Calculations with r2SCAN+rVV10 in VASP gave the band gaps of 11 crystals that contain indium, which are listed in the table. Relaxed structures were taken from prior PBEsol calculations. No calculation was needed for the mean atomic mass, which followed from the formula.

```
crystal      structure  mean atomic mass (u)  band gap (eV)
AlGa2InO6           R3                  37.7            3.4
MgGa3InCdO8        R3m                  42.0            2.5
YGaInN3             Cm                  52.6            2.1
AlIn2P3           P3m1                  58.3            1.7
In3As2P           P3m1                  87.5            0.4
GaInAs2             Cm                  83.6            0.3
In2Ag3Au3         Pmm2                 143.0            0.0
GaInSbN           P3m1                  80.1            0.0
Zr2InCo2        P4/mbm                  83.0            0.0
In2Ni        CdI2 type                  96.1            0.0
In4SbAs3            Cm                 100.7            0.0
```

A higher mean atomic mass tended to go with a smaller band gap in this table. In3As2P and GaInSbN did not fit this. The mean atomic mass of In3As2P was higher (87.5 u against 80.1 u), but its band gap, 0.4 eV, was larger than the 0.0 eV of GaInSbN. The 5 crystals that contain gallium had a mean band gap of 1.7 eV, the others one of 0.3 eV.

Some of the crystals listed here exist only on paper. The calculations did not establish whether each of them can be made.